The table below gives the calculated outward shift of the neighbours, maximum atomic spin moment and defect formation energy of 6 point defects in crystals that contain copper, obtained with PBEsol in VASP 6.6.1.

<table>
<tr><th>crystal</th><th>crystal structure</th><th>defect</th><th>mean outward shift of neighbours (Å)</th><th>max. spin moment of an atom (μB)</th><th>defect formation energy (eV)</th></tr>
<tr><td>Ti2AlCu</td><td>P4/mmm</td><td>Ti-on-Al antisite, cell of 32 atoms</td><td>0.030</td><td>0.001</td><td>1.221</td></tr>
<tr><td>VCu3Se4</td><td>P-43m</td><td>V vacancy, cell of 31 atoms</td><td>-0.058</td><td>0.106</td><td>4.805</td></tr>
<tr><td>AlInCuO4</td><td>R3m</td><td>O vacancy (next to 1 Cu and 3 In), cell of 27 atoms</td><td>-0.234</td><td>0.663</td><td>3.440</td></tr>
<tr><td>ScInCu2O4</td><td>R-3m</td><td>Cu-on-In antisite, cell of 32 atoms</td><td>-0.083</td><td>0.730</td><td>2.922</td></tr>
<tr><td>CrCuS2</td><td>R3m</td><td>Cr-on-Cu antisite, cell of 28 atoms</td><td>0.004</td><td>3.043</td><td>0.742</td></tr>
<tr><td>Eu2CuAgP2</td><td>P-6m2</td><td>Cu vacancy, cell of 23 atoms</td><td>0.067</td><td>6.532</td><td>0.234</td></tr>
</table>

On the whole, the maximum atomic spin moment is smaller where the defect formation energy is higher. One exception is the O vacancy in AlInCuO4, whose defect formation energy of 3.440 eV is higher than the 1.221 eV of the Ti-on-Al antisite in Ti2AlCu, whilst its maximum atomic spin moment, 0.663 μB, is larger than 0.001 μB. The maximum atomic spin moment ranges from 0.001 μB for the Ti-on-Al antisite in Ti2AlCu to 6.532 μB for the Cu vacancy in Eu2CuAgP2.